**Crystals of space group Immm: volume per atom, transverse speed of sound, Young's modulus and longitudinal speed of sound**

This entry covers 12 crystals of space group Immm. Their volume per atom, transverse speed of sound, Young's modulus and longitudinal speed of sound were calculated with MACE-MPA-0, using MACE 0.3.16.

| crystal | volume per atom (Å³) | transverse speed of sound (km/s) | Young's modulus (GPa) | longitudinal speed of sound (km/s) |
|---|---|---|---|---|
| TiSi2SnO8 | 9.7 | 5.209 | 338.19 | 9.03 |
| Ta2Nb3C5 | 11.3 | 4.373 | 497.31 | 7.76 |
| Ni4Rh | 11.7 | 3.167 | 251.03 | 6.00 |
| CoNi5Pt2 | 12.4 | 2.780 | 252.24 | 5.28 |
| Ca4CdO5 | 14.0 | 3.975 | 164.47 | 6.81 |
| K2TiO3 | 14.0 | 3.571 | 109.96 | 6.19 |
| Rh2Ru | 14.1 | 3.803 | 440.64 | 6.72 |
| Ni3CuSn2 | 14.9 | 2.127 | 108.01 | 4.40 |
| CoPd2Si6 | 15.1 | 1.882 | 54.86 | 5.60 |
| Hf2AlSi2 | 16.5 | 3.134 | 216.98 | 5.42 |
| Zr2AlSi2 | 17.0 | 4.047 | 211.10 | 6.91 |
| AgAuBi2 | 26.4 | 1.001 | 31.88 | 2.44 |

AgAuBi2 has the largest volume per atom in the table, at 26.4 Å³. TiSi2SnO8 has the smallest, at 9.7 Å³. A larger volume per atom usually goes with a lower Young's modulus here. This is a tendency, not a strict rule. Rh2Ru and Ni4Rh do not fit the tendency. The volume per atom is 14.1 Å³ for Rh2Ru and 11.7 Å³ for Ni4Rh. The Young's modulus is 440.64 GPa for Rh2Ru and 251.03 GPa for Ni4Rh, so the Young's modulus of Rh2Ru is higher. Likewise, Hf2AlSi2 has a larger volume per atom than K2TiO3, at 16.5 Å³ compared with 14.0 Å³. Its Young's modulus of 216.98 GPa is nevertheless higher than the 109.96 GPa of K2TiO3. The volume per atom hardly separates K2TiO3 (14.0 Å³) from Rh2Ru (14.1 Å³). The Young's modulus does, with 109.96 GPa against 440.64 GPa.